The table lists Poisson's ratio, elastic constant C44 and elastic constant C33 for 11 crystals of two elements. All values were obtained from MACE-MPA-0 calculations in MACE 0.3.16.

| crystal | Poisson's ratio | C44 (GPa) | C33 (GPa) |
|---|---|---|---|
| NiS (NiAs type) | 0.401 | 20 | 245.90 |
| NaC (I4_1/acd) | 0.372 | 10 | 86.34 |
| VAu (P4/nmm) | 0.368 | 73 | 187.94 |
| Nb3Al (R-3m) | 0.357 | 48 | 240.55 |
| AlSb (NiAs type) | 0.356 | 23 | 58.31 |
| Ag4Mo (I4/m) | 0.340 | 54 | 133.95 |
| TiAl (NiAs type) | 0.309 | 86 | 247.87 |
| Co3Pd (P-6m2) | 0.302 | 70 | 354.88 |
| ZrS (WC type) | 0.288 | 124 | 306.50 |
| Si3Ge (P3m1) | 0.246 | 42 | 189.49 |
| MgCl2 (I-42d) | 0.245 | 4 | 11.86 |

Across the set, elastic constant C44 spans 4 GPa (MgCl2) to 124 GPa (ZrS). Where the elastic constant C44 is higher, the elastic constant C33 is usually higher too. Compared with NiS, Ag4Mo has a higher elastic constant C44 (54 GPa versus 20 GPa) and yet a lower elastic constant C33 (133.95 GPa versus 245.90 GPa).